The table lists 12 crystals that contain cobalt with their formation energy, mean nearest-neighbour distance, bulk modulus and shear modulus. All values were calculated with MACE-MPA-0 in MACE. These calculations cannot tell us whether every crystal listed can be made. Some are known only on paper.

| crystal | formation energy (eV/atom) | mean nearest-neighbour distance (Å) | bulk modulus (GPa) | shear modulus (GPa) |
|---|---|---|---|---|
| Co6WMo (P-6m2) | -0.0634 | 2.4926 | 260.48 | 135.29 |
| FeCoPt2 (Pmmm) | -0.1724 | 2.6770 | 214.47 | 95.41 |
| Co4CuPdPt2 (P2/m) | 0.0427 | 2.6080 | 197.87 | 88.63 |
| Nb2Co2NiPtSi4 (C222) | -0.5489 | 2.3342 | 233.25 | 85.71 |
| NbCo8Mo3 (P-4m2) | -0.0143 | 2.4630 | 206.45 | 83.39 |
| Al2Co (P4/mmm) | -0.4251 | 2.4349 | 131.78 | 75.47 |
| Fe5Co2NiPt2 (P2/m) | -0.0746 | 2.5398 | 185.65 | 69.21 |
| Ti4Al6Co7 (Im-3m) | -0.3596 | 2.4781 | 156.63 | 55.90 |
| Co4PdSi10 (I4/mmm) | -0.4327 | 2.3283 | 175.97 | 54.03 |
| Hf4CoCu (C2/m) | -0.1921 | 2.7826 | 118.46 | 52.54 |
| Co4CuSi7 (P-43m) | -0.3769 | 2.3142 | 173.00 | 44.75 |
| FeCoSi4 (Fd-3m) | -0.3914 | 2.3308 | 164.30 | 41.91 |

Crystals with a higher shear modulus tend to have a higher bulk modulus as well. The rule is not strict. Al2Co is an exception. Its shear modulus is higher than that of Co4PdSi10 (75.47 GPa against 54.03 GPa). Yet its bulk modulus, 131.78 GPa, is lower than that of Co4PdSi10, 175.97 GPa. The bulk modulus reaches its maximum for Co6WMo and its minimum for Hf4CoCu. The two values are 260.48 GPa and 118.46 GPa.